**Table of Fermi velocity, density, density of states near the Fermi level and formation energy for crystals of two elements**

The Fermi velocity, density, density of states near the Fermi level and formation energy given here for 10 crystals of two elements came from r2SCAN+SOC calculations run in the unnamed plane-wave code.

```
crystal,structure,mean Fermi velocity (×10⁵ m/s),density (g/cm³),DOS within 0.2 eV of the Fermi level (states/eV per atom),formation energy (eV/atom)
Au3Pt,I4/mmm,8.4,19.4,0.3,0.0267
AgPt,Pmmn,7.6,15.5,0.4,-0.0244
Pd3Pt,I4/mmm,2.5,14.3,1.8,-0.0275
WN,zinc blende,4.2,13.2,0.9,0.1939
Ag3Pt,I4/mmm,8.9,13.0,0.3,0.0093
Nb3W,Fm-3m,5.9,11.1,1.1,-0.0152
Cu3Pd,Cu3Au type,6.7,10.0,0.4,-0.1018
TiGa2,I4/mmm,4.9,6.5,0.6,-0.2195
Ti3In,P4/mmm,2.4,5.9,1.3,-0.1385
NaIn,Fd-3m,6.7,4.7,0.2,-0.2549
```

A higher formation energy tended to go with a higher density in this table. WN and AgPt did not fit this. The formation energy of WN was higher (0.1939 eV/atom against -0.0244 eV/atom), but its density, 13.2 g/cm³, was lower than the 15.5 g/cm³ of AgPt.

Ag3Pt compared with Pd3Pt is an exception too. Although the formation energy of Ag3Pt is higher (0.0093 eV/atom against -0.0275 eV/atom), its density is lower: 13.0 g/cm³ against 14.3 g/cm³. Of the crystals in the table, 4 contain platinum. Their mean density was 15.6 g/cm³, against 8.6 g/cm³ for the others.